## Calculated density of states near the Fermi level, surface energy and band gap of films with (11-20) faces

This section records the density of states near the Fermi level, surface energy and band gap calculated for 9 films with (11-20) faces. All values came from PBEsol calculations carried out in Quantum ESPRESSO.

```
crystal,crystal structure,film,DOS within 0.2 eV of the Fermi level (states/eV per atom),surface energy (J/m²),band gap (eV)
Al3Rh(11-20),P-6m2,4.4 Å,0.562,1.596,0.0
CoNi(11-20),WC type,7.4 Å,1.361,2.938,0.0
Sb(11-20),R-3m,8.7 Å,0.236,0.444,0.0
Ag(11-20),hcp,7.2 Å,0.286,1.184,0.0
MnCoGe(11-20),P6_3/mmc,4.0 Å,0.886,1.874,0.0
FeCu(11-20),R-3m,4.9 Å,0.899,2.275,0.0
TaC(11-20),WC type,4.5 Å,0.549,2.932,0.0
MoB2(11-20),P6/mmm,9.1 Å,0.468,2.512,0.0
TaWN2(11-20),P3m1,9.1 Å,0.423,1.352,0.0
```

No crystal in the table exceeded CoNi(11-20) in surface energy (2.938 J/m²), and none fell below Sb(11-20) (0.444 J/m²). A higher density of states near the Fermi level was usually found in the crystals whose surface energy was higher.

Compared with MnCoGe(11-20), TaC(11-20) had a higher surface energy, 2.932 J/m² against 1.874 J/m², and yet a lower density of states near the Fermi level, 0.549 states/eV per atom against 0.886 states/eV per atom, contrary to the tendency. With almost the same surface energy (2.938 J/m² against 2.932 J/m²), CoNi(11-20) and TaC(11-20) still differed markedly in density of states near the Fermi level (1.361 states/eV per atom against 0.549 states/eV per atom).